Formation energy, minimum direct gap and electronic permittivity of crystals that contain tin

All values in the table are calculated results: the formation energy, minimum direct gap and electronic permittivity of 10 crystals that contain tin, obtained with r2SCAN in the unnamed plane-wave code.

| crystal | formation energy (eV/atom) | minimum direct gap (eV) | electronic relative permittivity |
|---|---|---|---|
| BeAg2SnS4 (I-4) | −0.57 | 1.4 | 6.66 |
| Si7SnC8 (Pm) | −0.15 | 1.9 | 6.96 |
| SnO2 (P6_222) | −1.36 | 2.7 | 2.77 |
| Si5SnC6 (P3m1) | −0.07 | 2.8 | 7.03 |
| Si7SnC8 (P3m1) | −0.14 | 2.9 | 6.95 |
| CsSnBr3 (Pnma) | −1.47 | 3.0 | 3.81 |
| Zr3SnO8 (Immm) | −3.21 | 3.2 | 4.51 |
| HfSnO4 (Cm) | −2.72 | 3.6 | 3.71 |
| Sr4TiSnO8 (C2/m) | −2.99 | 3.7 | 4.01 |
| Cs2SnF6 (Fm-3m) | −3.00 | 6.8 | 2.04 |

Most of the time, the crystals whose electronic permittivity is higher are also the ones whose formation energy is higher. One case that goes against this is Zr3SnO8 compared with SnO2. With an electronic permittivity of 4.51 against 2.77, Zr3SnO8 has the higher electronic permittivity, but its formation energy of −3.21 eV/atom is lower than the −1.36 eV/atom of SnO2.